### Minimum direct gap and effective hole mass of crystals of two elements

The following table covers 12 crystals of two elements. Their minimum direct gap and effective hole mass are not measured values but results of LDA calculations that I carried out with FLEUR. The crystal structures were relaxed beforehand with a different method, PBEsol. The mean atomic mass is fixed by the formula of each crystal and is therefore not a calculated result.

| crystal | structure | minimum direct gap (eV) | hole mass (mₑ) | mean atomic mass (u) |
|---|---|---|---|---|
| Rb2S | antifluorite | 2.22 | 3.5 | 67.7 |
| TiO2 | fluorite | 1.75 | 0.6 | 26.6 |
| CdSe | wurtzite | 0.37 | 0.1 | 95.7 |
| BN | zinc blende | 8.72 | 0.5 | 12.4 |
| CaF2 | fluorite | 7.28 | 1.9 | 26.0 |
| B2Te5 | I4/m | 0.92 | 0.3 | 94.2 |
| CaCl2 | fluorite | 4.51 | 0.9 | 37.0 |
| ZrO2 | fluorite | 3.71 | 0.7 | 41.1 |
| AlP | zinc blende | 3.07 | 0.3 | 29.0 |
| Na3Sb | Fm-3m | 0.37 | 0.1 | 47.7 |
| ZnO | zinc blende | 0.64 | 0.4 | 40.7 |
| Ca3P2 | P-3m1 | 1.56 | 0.4 | 36.4 |

The table shows a general trend of larger effective hole masses in crystals with larger minimum direct gaps. BN does not fit this tendency: its minimum direct gap is larger than that of Rb2S (8.72 eV against 2.22 eV), yet its effective hole mass is smaller (0.5 mₑ against 3.5 mₑ).